## Table of outward shift of the neighbours, defect formation energy and gap between filled and empty levels for point defects in crystals that contain nitrogen

This table covers 14 point defects in crystals that contain nitrogen. Its columns give the outward shift of the neighbours, defect formation energy and gap between filled and empty levels. The numbers come from PBE calculations run in the unnamed code.

```
crystal     crystal structure                                               defect  mean outward shift of neighbours (Å)  defect formation energy (eV)  gap between filled and empty levels (eV)
Si3Ge2SnN8                 Pm    Si-on-Ge antisite (site 1 of 2), cell of 42 atoms                                 -0.10                          -2.5                                     2.383
AlGaIn2N4                 I-4                  Al-on-Ga antisite, cell of 32 atoms                                 -0.06                          -1.8                                     0.938
Ga4P3N                  P-4m2                    P-on-N antisite, cell of 32 atoms                                  0.26                          -1.0                                     0.615
Y2Sc2InN5                C2/m                   Sc-on-Y antisite, cell of 30 atoms                                 -0.07                          -0.3                                     0.770
ZrHf2N4                    Pm    Zr-on-Hf antisite (site 4 of 4), cell of 28 atoms                                  0.01                           0.1                                     2.259
SiGe2Sn3N8                 Pm    Sn-on-Ge antisite (site 1 of 2), cell of 28 atoms                                  0.14                           0.6                                     0.918
ZrTiN2O                    Cc                  Ti-on-Zr antisite, cell of 30 atoms                                 -0.08                           1.0                                     1.650
GaInN2                    R3m  N vacancy (next to 3 Ga and 1 In), cell of 27 atoms                                  0.07                           2.1                                     0.000
ScIn2N3                Cmc2_1            N vacancy (site 1 of 3), cell of 23 atoms                                 -0.05                           2.2                                     0.000
Hf5GeN8                   I-4  N vacancy (next to 1 Ge and 2 Hf), cell of 27 atoms                                 -0.09                           2.7                                     0.357
Y2Sc3N5                I4/mmm   N vacancy (next to 1 Sc and 5 Y), cell of 49 atoms                                  0.08                           3.0                                     0.000
AlGa5In2N8                 Pm            N vacancy (site 8 of 8), cell of 31 atoms                                 -0.02                           3.4                                     0.000
Al2PN                    P3m1                   Al-on-P antisite, cell of 36 atoms                                  0.03                           3.5                                     0.000
Si3Ge3N8                   Pm           Ge vacancy (site 2 of 3), cell of 41 atoms                                  0.04                           8.6                                     0.000
```

The gap between filled and empty levels and the defect formation energy tend to move in opposite directions. Where the gap between filled and empty levels is larger, the defect formation energy is usually lower. A few crystals may not follow this. Take the Ti-on-Zr antisite in ZrTiN2O and the P-on-N antisite in Ga4P3N as a counterexample. Their gap between filled and empty levels values are 1.650 eV and 0.615 eV. Their defect formation energy values are 1.0 eV and -1.0 eV. So the Ti-on-Zr antisite in ZrTiN2O has the larger gap between filled and empty levels, but its defect formation energy is higher.

The defects are neutral. Their energies refer to exchanging atoms with the pure elements.